Effective hole mass, formation energy and mean nearest-neighbour distance of selected crystals that contain phosphorus

Below, 17 crystals that contain phosphorus with their effective hole mass, formation energy and mean nearest-neighbour distance, each value calculated at the PBEsol level in VASP 6.6.1.

| crystal | structure | hole mass (mₑ) | formation energy (eV/atom) | mean nearest-neighbour distance (Å) |
|---|---|---|---|---|
| Ca2PCl | R-3m | 0.692 | -1.70 | 2.8520 |
| Ba4Cu2P3Cl3 | C2/m | 0.784 | -1.22 | 2.6503 |
| Ba8P4H2O | I4/mmm | 0.331 | -1.07 | 2.7769 |
| AlGa2P3 | Cmc2_1 | 0.310 | -0.45 | 2.3542 |
| Al3GaAs2P2 | Pm | 0.256 | -0.45 | 2.3899 |
| NaAg2PS4 | I-42m | 0.678 | -0.44 | 2.2649 |
| Al2Ga4As3P3 | Pm | 0.171 | -0.40 | 2.3808 |
| Ga5As2P3 | Imm2 | 0.163 | -0.36 | 2.3698 |
| Ga7As3P4 | R3m | 0.176 | -0.36 | 2.3797 |
| Ga5As3P2 | Imm2 | 0.130 | -0.35 | 2.3850 |
| Al4GaIn5P10 | Pm | 0.242 | -0.34 | 2.4094 |
| Ga3InP4 | P-4m2 | 0.191 | -0.34 | 2.3840 |
| AlGa3In2P6 | P3m1 | 0.274 | -0.33 | 2.3875 |
| GaB2P3 | Imm2 | 0.276 | -0.29 | 2.0260 |
| Ga3SbP2 | I-4m2 | 0.121 | -0.25 | 2.4230 |
| Al2Ga3Sb3P2 | Cm | 0.243 | -0.22 | 2.4551 |
| Cd2GeSnAsP3 | P1 | 0.086 | -0.08 | 2.4260 |

Crystals with a larger effective hole mass tend to have a lower formation energy, though not without exceptions. GaB2P3 goes against this: its effective hole mass is larger than that of Al2Ga4As3P3 (0.276 mₑ against 0.171 mₑ), yet its formation energy is higher (-0.29 eV/atom against -0.40 eV/atom). The 12 crystals that contain gallium have a mean formation energy of -0.35 eV/atom, the rest a mean of -0.90 eV/atom.